### Table of computed mean nearest-neighbour distance and work function for films with (001) faces

The table lists the mean nearest-neighbour distance and work function of 8 films with (001) faces. We calculate all values with r2SCAN in the unnamed code.

\begin{tabular}{lrrrr}
\hline
crystal & crystal structure & film & mean nearest-neighbour distance (Å) & work function (eV) \\
\hline
Al2Co(001) & I4/mmm & 8.3 Å & 2.4728 & 3.2 \\
AlPd4Si3(001) & – & 12 Å, Al at the surface & 2.4243 & 4.1 \\
ZrN(001) & rock salt & 4.6 Å & 2.2177 & 2.6 \\
Zr2Cu(001) & – & 11 Å, Zr at the surface & 2.8153 & 3.9 \\
Ni3Se4(001) & C2/m & 10.5 Å & 2.3143 & 5.4 \\
Cu4AgAs3S4(001) & – & 11 Å, Ag at the surface & 2.2373 & 4.2 \\
GaPt(001) & P2\_13 & 7.5 Å & 2.5375 & 4.7 \\
TiSiGe(001) & C2/c & 6.5 Å & 2.5467 & 3.9 \\
\hline
\end{tabular}

Zr2Cu(001) has the largest mean nearest-neighbour distance in the table (2.8153 Å), and ZrN(001) has the smallest mean nearest-neighbour distance (2.2177 Å). The work function and the mean nearest-neighbour distance show no clear relation in this table.